**The net spin moment per atom, Fermi velocity and density of states near the Fermi level of crystals that contain copper compared**

The table below lists the net spin moment per atom, Fermi velocity and density of states near the Fermi level of 9 crystals that contain copper, all calculated with r2SCAN in GPAW. We start from structures that had already been relaxed with PBE. We should add that calculations like these do not establish that all of the crystals can be made. Some of them exist only on paper.

| crystal | net moment per atom (μB) | mean Fermi velocity (×10⁵ m/s) | DOS within 0.2 eV of the Fermi level (states/eV per atom) |
|---|---|---|---|
| Al2CoCu (P4/mmm) | 0.2 | 7.6 | 0.28 |
| MnCd2Cu (P4/mmm) | 1.0 | 7.5 | 0.38 |
| MnZnAlCu (P4mm) | 0.7 | 6.1 | 0.37 |
| CoCuRePb (F-43m) | 0.8 | 4.3 | 0.41 |
| MnCoCuPb (F-43m) | 1.4 | 4.5 | 0.54 |
| CoCu (I4_1/amd) | 1.0 | 3.6 | 0.70 |
| NiCuPt2 (P-6m2) | 0.3 | 3.8 | 0.91 |
| NiCuIr2 (P-6m2) | 0.6 | 3.3 | 0.91 |
| AlCoCuIr (F-43m) | 0.4 | 4.3 | 0.60 |

The net spin moment per atom is largest for MnCoCuPb, at 1.4 μB, and smallest for Al2CoCu, at 0.2 μB. No clear connection between the net spin moment per atom and the Fermi velocity can be read from these values. The 3 crystals that contain manganese have a mean net spin moment per atom of 1.0 μB, while the others average 0.6 μB.